Films that contain aluminium: mean nearest-neighbour distance and work function

The table below lists mean nearest-neighbour distance and work function for 13 films that contain aluminium, calculated with PBEsol in GPAW.

| crystal | crystal structure | film | mean nearest-neighbour distance (Å) | work function (eV) |
|---|---|---|---|---|
| Sc2ZnAl(110) | Heusler | 7.1 Å | 2.8366 | 4.000 |
| Hf2Al3(100) | Fdd2 | 4.7 Å | 2.8033 | 4.423 |
| TiAl(110) | – | 10 Å, Al at the surface | 2.7673 | 4.104 |
| Zn2Al3(010) | – | 14 Å, Al at the surface | 2.7493 | 4.052 |
| AlAu2(001) | I4/mmm | 17.5 Å | 2.7251 | 4.956 |
| CaAlSi(11-20) | P-6m2 | 4.2 Å | 2.6334 | 3.825 |
| AlMoSi(001) | – | 8 Å, Al at the surface | 2.5910 | 3.389 |
| TaAlRu2(110) | P4/mmm | 6.5 Å | 2.5902 | 4.760 |
| Al3Ru2(110) | I4/mmm | 6.5 Å | 2.5275 | 4.644 |
| Li4AlCu2Ag(11-20) | R-3m | 10.6 Å | 2.5155 | 3.380 |
| AlCo(11-20) | R-3m | 8.0 Å | 2.4178 | 4.183 |
| TiAlCoCu(110) | Pmm2 | 6.5 Å | 2.4050 | 4.495 |
| Al3Cd2B10(11-20) | – | 8 Å, Cd at the surface | 1.9162 | 4.409 |

In this table I see no clear relation between mean nearest-neighbour distance and work function. Sc2ZnAl(110) has the largest mean nearest-neighbour distance here, at 2.8366 Å, and Al3Cd2B10(11-20) the smallest, at 1.9162 Å.